Volume per atom and density of states near the Fermi level for a set of crystals that contain nickel

For 8 crystals that contain nickel, the volume per atom and density of states near the Fermi level were calculated with PBE, using CP2K 2026.2, and are given in the following table. The column of mean atomic masses does not derive from the calculations. It follows from the composition given by the formula.

```
crystal            mean atomic mass (u)  volume per atom (Å³)  DOS within 0.2 eV of the Fermi level (states/eV per atom)
Al4CoNi3 (R3)                        43                  12.3                                                       0.66
Ni3PtSi4 (R3)                        60                  12.5                                                       0.41
CoNi3Ge4 (R3)                        66                  13.3                                                       0.60
Al4NiCu2Pt (Pmmm)                    61                  13.4                                                       0.26
Al4NiCu2Pt (Pmm2)                    61                  13.5                                                       0.25
ZnNi3Si (Pm-3m)                      54                  14.8                                                       0.62
Ni2Ge3 (P-3m1)                       67                  15.5                                                       0.56
CoNi3Sn4 (R3)                        89                  16.9                                                       0.67
```

Of all crystals listed, CoNi3Sn4 has the largest volume per atom (16.9 Å³) and Al4CoNi3 the smallest (12.3 Å³). The volume per atom and the mean atomic mass tend to rise together across the table. The tendency does not hold for ZnNi3Si and CoNi3Ge4. With a volume per atom of 14.8 Å³, ZnNi3Si exceeds CoNi3Ge4 (13.3 Å³), but the mean atomic mass of ZnNi3Si, 54 u, is lower than that of CoNi3Ge4, 66 u. The 3 crystals that contain aluminium have a mean volume per atom of 13.1 Å³. For the remaining crystals the mean is 14.6 Å³. Measured volumes are usually a little smaller than those from PBE, and measured densities accordingly a little higher.